### Computed density of states near the Fermi level, outward shift of the neighbours and maximum shift of a host atom of point defects in crystals that contain calcium

The table below lists 12 point defects in crystals that contain calcium with their density of states near the Fermi level, outward shift of the neighbours and maximum shift of a host atom, all calculated with PBEsol in the unnamed code.

```
crystal        crystal structure                                                                      defect  DOS within 0.4 eV of the Fermi level (states/eV per atom)  mean outward shift of neighbours (Å)  max. shift of a host atom (Å)
Ca3As2P                    P-62m                                          As-on-P antisite, cell of 36 atoms                                                       0.12                                  0.05                          0.054
Ca3La3Pb2                   R-3m                                         Ca-on-La antisite, cell of 32 atoms                                                       0.85                                  0.01                          0.090
CaSi2                       R-3m      Ca vacancy, −1.2% biaxial strain in the (0001) plane, cell of 47 atoms                                                       0.19                                  0.01                          0.097
CaAl8Au4Si                  P4mm                           Au-on-Al antisite (site 1 of 4), cell of 28 atoms                                                       0.29                                  0.08                          0.100
CaCuP                   P6_3/mmc                                                 P vacancy, cell of 23 atoms                                                       0.33                                  0.12                          0.124
CaAl2Ni3                  P6/mmm                                         Al-on-Ni antisite, cell of 36 atoms                                                       0.48                                  0.03                          0.131
Ca2Al7Cu                    P4mm                       Ca vacancy (next to 12 Al and 4 Cu), cell of 39 atoms                                                       0.30                                 -0.02                          0.137
CaZrCo4Si4                  C2/m                           Si-on-Co antisite (site 1 of 2), cell of 30 atoms                                                       0.58                                  0.13                          0.142
SrCaZr2Al8                   R3m          Al-on-Zr antisite (next to 12 Al, 1 Sr and 3 Zr), cell of 36 atoms                                                       0.48                                  0.01                          0.180
CaHg                        Cmmm  Ca-on-Hg antisite, +1% biaxial strain in the (110) plane, cell of 32 atoms                                                       0.63                                  0.19                          0.192
Ba2CaNb4PbO12             I4/mmm                                         Pb-on-Ba antisite, cell of 40 atoms                                                       0.29                                  0.01                          0.230
CaB3C3                       R3m                                                 B vacancy, cell of 27 atoms                                                       0.20                                  0.04                          0.853
```

For this set of crystals, knowing the maximum shift of a host atom tells us little about the density of states near the Fermi level. Of all the crystals listed, the B vacancy in CaB3C3 has the largest maximum shift of a host atom at 0.853 Å, while the As-on-P antisite in Ca3As2P has the smallest at 0.054 Å.